### Calculated minimum optical phonon frequency, maximum zone-centre phonon frequency without LO shift, density of states near the Fermi level and volume per atom of crystals that contain ruthenium

The table below lists the minimum optical phonon frequency, maximum zone-centre phonon frequency without LO shift, density of states near the Fermi level and volume per atom of 6 crystals that contain ruthenium, as calculated with PW91 in SIESTA 5.4.2.

| crystal | min. optical phonon at Γ (cm⁻¹) | max. phonon at Γ, no LO shift (cm⁻¹) | DOS within 0.2 eV of the Fermi level (states/eV per atom) | volume per atom (Å³) |
|---|---|---|---|---|
| RuSi2 (fluorite) | 226 | 243 | 0.79 | 15.6 |
| Al2NiRu (P4/mmm) | 163 | 378 | 0.36 | 12.9 |
| AlRu2Mo (Heusler) | 148 | 309 | 1.00 | 14.4 |
| NbRu6Mo (P4/mmm) | 127 | 204 | 1.08 | 14.6 |
| RuWO4 (Cmmm) | 120 | 746 | 0.50 | 11.1 |
| NbRuO4 (Cmmm) | -145 | 661 | 0.61 | 11.5 |

As a rule, though not without exceptions, the density of states near the Fermi level is lower for those crystals whose maximum zone-centre phonon frequency without LO shift is higher. The trend does not hold for AlRu2Mo and RuSi2: although AlRu2Mo has the higher maximum zone-centre phonon frequency without LO shift of the two (309 cm⁻¹ against 243 cm⁻¹), its density of states near the Fermi level of 1.00 states/eV per atom is higher than the 0.79 states/eV per atom of RuSi2. Each negative frequency in the table is taken to represent an imaginary mode, and it follows that the structure is not stable in this form.